### Lattice parameter a and effective hole mass of crystals of space group P4/nmm

Listed below are 6 crystals of space group P4/nmm. Their lattice parameter a and effective hole mass were calculated in the unnamed plane-wave code with PBE+D3(BJ). Mean atomic mass comes from the formula alone.

```
crystal,mean atomic mass (u),a (Å),hole mass (mₑ)
ZnSnO2,54,3.88,0.65
ZnCdSn2O4,60,3.95,0.66
ScBiS2O,67,3.77,0.19
BaBiS2F,86,4.13,0.82
PbO,112,4.03,2.96
LaBiTe2O,124,4.27,0.66
```

PbO tops the table in effective hole mass with 2.96 mₑ, and ScBiS2O comes last with 0.19 mₑ. Where effective hole mass is larger, lattice parameter a is mostly larger as well. PbO and LaBiTe2O go against this. PbO has the larger effective hole mass (2.96 mₑ against 0.66 mₑ) but a smaller lattice parameter a (4.03 Å against 4.27 Å).